Table 1 lists the bulk modulus, Young's modulus and density of 13 crystals of space group Pm, calculated at the PET-MAD-S 1.6 level with UPET 0.3.1.

```
crystal,bulk modulus (GPa),Young's modulus (GPa),density (g/cm³)
Si5SnN8,190.17,244.6,3.90
AlGaIn2P4,72.07,98.2,4.08
Al2GaInSbAsP2,63.41,85.7,4.22
AlGa5As3P3,71.05,109.5,4.46
HfTi7Si8,138.03,230.7,5.07
AlGa7Sb3As5,58.61,91.0,5.21
GaIn5Sb3P3,53.19,66.2,5.24
Sc2TaVAl2As2,116.60,153.5,6.41
Cu5AgSn2,107.05,92.3,9.25
Ta4Nb4As3P5,166.86,248.3,9.30
Ru3Mo3P2,245.68,263.8,9.51
TiNb5W2C4,226.81,281.0,9.53
Hf3Pt4Si,163.93,108.1,15.72
```

TiNb5W2C4 shows the highest Young's modulus in the set, 281.0 GPa, and GaIn5Sb3P3 the lowest, 66.2 GPa. With few exceptions, the Young's modulus is higher where the bulk modulus is higher. For Cu5AgSn2 and AlGa5As3P3, the trend does not hold: the bulk modulus is 107.05 GPa for Cu5AgSn2 and 71.05 GPa for AlGa5As3P3, whereas the Young's modulus is 92.3 GPa and 109.5 GPa, respectively, so the Young's modulus of Cu5AgSn2 is lower. For Ta4Nb4As3P5 and Hf3Pt4Si, the bulk modulus is nearly identical (166.86 GPa, 163.93 GPa), while the Young's modulus differs clearly (248.3 GPa, 108.1 GPa).